# Table of minimum direct gap, ionisation energy, electron affinity and surface energy: films with (11-20) faces

Here we compare 14 films with (11-20) faces by their minimum direct gap, ionisation energy, electron affinity and surface energy. The values are not measured but calculated, with PBEsol in VASP.

```
crystal            crystal structure   film  minimum direct gap (eV)  ionisation energy (eV)  electron affinity (eV)  surface energy (J/m²)
CaHfO2F2(11-20)                  R3m  5.5 Å                      4.6                     7.2                   2.621                  0.744
Tl2BrCl(11-20)                  R-3m  9.1 Å                      2.9                     5.5                   2.650                  0.145
HfSiC2(11-20)                    R3m  8.2 Å                      0.8                     3.8                   3.105                  1.663
MgPbSeS(11-20)                   R3m  8.0 Å                      1.8                     5.1                   3.346                  0.466
MgZn2S3(11-20)                   R3m  7.7 Å                      2.8                     6.2                   3.389                  0.496
MgCdSe2(11-20)                   R3m  4.3 Å                      2.4                     6.1                   3.659                  0.361
Ga4InAs2P3(11-20)                R3m  4.0 Å                      1.8                     5.4                   3.753                  0.580
Ga4InP5(11-20)                   R3m  3.9 Å                      1.9                     5.6                   3.788                  0.634
Al3InN4(11-20)                  P3m1  6.4 Å                      1.5                     5.5                   4.001                  1.821
In2SbN(11-20)                    R3m  3.9 Å                      1.1                     5.0                   4.008                  0.243
AlGaAsN(11-20)                  P3m1  8.8 Å                      0.5                     4.6                   4.148                  0.023
MgGeAsP(11-20)                   R3m  4.0 Å                      1.3                     5.5                   4.280                  0.327
AlGa2AsP2(11-20)                P3m1  9.8 Å                      1.1                     5.3                   4.529                  0.844
NiPtTe2(11-20)                   R3m  3.9 Å                      0.2                     5.0                   4.827                  0.680
```

The highest surface energy in the table belongs to Al3InN4(11-20), at 1.821 J/m², and the lowest to AlGaAsN(11-20), at 0.023 J/m². Knowing the surface energy of a crystal in this table tells us little about its minimum direct gap.